Survey of crystals of space group Amm2 that contain oxygen: effective electron mass, band gap and mean nearest-neighbour distance

Below are 9 crystals of space group Amm2 that contain oxygen with their effective electron mass, band gap and mean nearest-neighbour distance. Every value comes from a PBEsol calculation in GPAW.

| crystal | electron mass (mₑ) | band gap (eV) | mean nearest-neighbour distance (Å) |
|---|---|---|---|
| Zr2HfSiO8 | 0.775 | 3.5 | 1.91 |
| KZr2AlO6 | 0.627 | 3.3 | 1.96 |
| BaTi2PbO6 | 0.755 | 2.2 | 2.03 |
| Hf3SnO8 | 0.524 | 3.0 | 2.05 |
| KScZr2O6 | 1.462 | 3.4 | 2.08 |
| NaTaO3 | 0.409 | 2.3 | 2.08 |
| PbZrO3 | 0.339 | 2.6 | 2.09 |
| ZrHfPb2O6 | 0.335 | 2.6 | 2.09 |
| Mg3ZnSO3 | 0.267 | 1.1 | 2.16 |

Of all entries, Zr2HfSiO8 shows the largest band gap and Mg3ZnSO3 the smallest band gap. The effective electron mass and the band gap tend to rise together: a larger effective electron mass usually comes with a larger band gap. Compare BaTi2PbO6 with PbZrO3: a larger effective electron mass for BaTi2PbO6 (0.755 mₑ against 0.339 mₑ) comes with a smaller band gap (2.2 eV against 2.6 eV). For the band gap, the mean is 3.1 eV over the 5 crystals that contain zirconium and 2.1 eV over all others.